Linear thermal expansion coefficient at 300 K, longitudinal speed of sound and lattice parameter c of crystals of space group R-3m that contain boron

We calculated the linear thermal expansion coefficient at 300 K, longitudinal speed of sound and lattice parameter c of 18 crystals of space group R-3m that contain boron with PBEsol, using VASP 6.6.1, and collected the results in the table.

```
crystal  linear thermal expansion at 300 K (×10⁻⁶/K)  longitudinal speed of sound (km/s)    c (Å)
Ti2TaB6                                         4.75                               9.295   9.6584
Zr2NbB6                                         4.90                               9.481  10.2963
ScTi2B6                                         4.97                              11.592   9.8512
LuZr2B6                                         5.03                               8.405  10.6436
TiTa2B6                                         5.09                               7.987   9.7352
YHf2B6                                          5.13                               7.655  10.6669
Sc2ZrB6                                         5.24                              10.574  10.4947
Lu2ZrB6                                         5.54                               7.417  10.8078
TiMo2B6                                         5.65                               9.172   9.6477
NbV2B6                                          5.66                              10.220   9.3326
HfV2B6                                          5.72                               8.835   9.5460
TaV2B6                                          5.73                               8.856   9.3477
TaNb2B6                                         5.73                               8.317   9.8717
Ta2NbB6                                         5.89                               7.589   9.8729
Zr2AlB6                                         6.18                               9.636  10.5078
Mg2HfB6                                         6.70                               8.399  10.4176
Y2MgB6                                          7.01                               8.832  11.3459
ZrAl2B6                                         9.34                               9.353  10.4712
```

The longitudinal speed of sound does not follow the linear thermal expansion coefficient at 300 K in any clear way here. The linear thermal expansion coefficient at 300 K ranges from 4.75 ×10⁻⁶/K for Ti2TaB6 up to 9.34 ×10⁻⁶/K for ZrAl2B6. ScTi2B6 and LuZr2B6 have nearly the same linear thermal expansion coefficient at 300 K (4.97 ×10⁻⁶/K and 5.03 ×10⁻⁶/K), but their longitudinal speed of sound differs clearly: 11.592 km/s against 8.405 km/s.